Here we have calculated the volume per atom and Young's modulus for 15 crystals of three elements, using r2SCAN+rVV10 as the method and the unnamed code as the program, and collected the results in a table.

| crystal | structure | volume per atom (Å³) | Young's modulus (GPa) |
|---|---|---|---|
| Ca4Sb2O | I4/mmm | 25.229 | 92.88 |
| ZrPtSe4 | P2/m | 23.499 | 50.68 |
| CaPb3I8 | P-3m1 | 41.922 | 18.61 |
| MgPbO3 | R3c | 11.934 | 188.80 |
| BaTiO3 | cubic perovskite | 12.633 | 301.17 |
| In4As3P | Amm2 | 27.435 | 77.29 |
| In2AsP | P3m1 | 26.765 | 79.28 |
| Ge7SnTe4 | Cm | 28.665 | 51.16 |
| GaAlP2 | P-4m2 | 20.282 | 135.34 |
| GePb3Se4 | Pm | 29.892 | 32.62 |
| TaCu3Te4 | P-43m | 25.682 | 61.57 |
| CaTiO3 | cubic perovskite | 11.356 | 297.04 |
| ZrPdS4 | P2/m | 20.569 | 55.33 |
| Al3As2P | Imm2 | 21.927 | 117.90 |
| Ga2CoS4 | P-3m1 | 18.989 | 49.55 |

There is a clear inverse trend between the Young's modulus and the volume per atom. On the whole, the crystals with a higher Young's modulus show a smaller volume per atom. The comparison of In2AsP with Ga2CoS4 goes against the trend. Although In2AsP has the higher Young's modulus of the two, 79.28 GPa rather than 49.55 GPa, its volume per atom is larger: 26.765 Å³ against 18.989 Å³.

Likewise, In4As3P and ZrPtSe4 do not follow the pattern. With 77.29 GPa, In4As3P has the higher Young's modulus, compared with 50.68 GPa for ZrPtSe4, and yet the volume per atom of In4As3P, which is 27.435 Å³, is larger than that of ZrPtSe4, which is 23.499 Å³. If we separate the crystals that contain oxygen from the others, we find a mean Young's modulus of 219.97 GPa for these 4 and 66.30 GPa for the remaining ones. Reading down the column, we find that the Young's modulus is highest for BaTiO3, at 301.17 GPa, and lowest for CaPb3I8, at 18.61 GPa.